# Calculated defect formation energy and outward shift of the neighbours of potassium vacancies

The following table collects defect formation energy and outward shift of the neighbours for 15 potassium vacancies. These are calculated values, obtained with MACE-MPA-0 using MACE.

```
crystal    crystal structure                                      defect  defect formation energy (eV)  mean outward shift of neighbours (Å)
K4ZnP2                  R-3m  K vacancy (10-fold site), cell of 27 atoms                         0.892                                 -0.11
KSnAs                 P6_3mc                 K vacancy, cell of 23 atoms                         1.243                                  0.00
KMgBi                 P4/nmm                 K vacancy, cell of 23 atoms                         1.288                                 -0.02
KFe2As2               I4/mmm                 K vacancy, cell of 24 atoms                         1.526                                 -0.03
KNb2CuO6                 R32                 K vacancy, cell of 39 atoms                         2.040                                 -0.08
KLuS2                   R-3m                 K vacancy, cell of 27 atoms                         2.331                                  0.02
KPd2O3                  R-3m                 K vacancy, cell of 23 atoms                         2.550                                  0.05
K3Mn2Cl7              I4/mmm  K vacancy (12-fold site), cell of 23 atoms                         3.301                                  0.02
K3Ta2NbO9             P4/mmm   K vacancy (site 2 of 2), cell of 29 atoms                         3.572                                  0.02
K2TaNbO6               Fm-3m                 K vacancy, cell of 29 atoms                         3.594                                  0.02
KBrO3                    R3m                 K vacancy, cell of 44 atoms                         3.621                                  0.22
K3BrCl2                P-6m2  K vacancy (next to 6 Cl), cell of 23 atoms                         3.771                                  0.21
K2NbSbO6                Pmm2                 K vacancy, cell of 39 atoms                         3.985                                  0.04
KAgGeF6                F-43m                 K vacancy, cell of 35 atoms                         4.478                                  0.20
K2MgZnF6               Fm-3m                 K vacancy, cell of 29 atoms                         5.039                                  0.06
```

The outward shift of the neighbours of the K vacancy in KBrO3, 0.22 Å, is the largest in the table, while that of the K vacancy in K4ZnP2, -0.11 Å, is the smallest. There is a tendency in the table for the outward shift of the neighbours to be larger where the defect formation energy is higher. The tendency is not without exceptions. Compare the K vacancy in KNb2CuO6 with the K vacancy in KSnAs: the defect formation energy of the K vacancy in KNb2CuO6, 2.040 eV, is higher than the 1.243 eV of the K vacancy in KSnAs, and yet the outward shift of the neighbours of the K vacancy in KNb2CuO6, -0.08 Å, is smaller than that of the K vacancy in KSnAs, 0.00 Å. The K vacancy in K2TaNbO6 and the K vacancy in KPd2O3 also go against the tendency. The K vacancy in K2TaNbO6 has the higher defect formation energy of the two, 3.594 eV compared with 2.550 eV, but its outward shift of the neighbours of 0.02 Å is smaller than the 0.05 Å of the K vacancy in KPd2O3. The defect formation energy is almost the same for the K vacancy in K2TaNbO6 and the K vacancy in KBrO3, at 3.594 eV and 3.621 eV. Their outward shifts of the neighbours, 0.02 Å and 0.22 Å, differ clearly. The defect energies are for neutral defects, with atoms taken from or returned to the pure elements.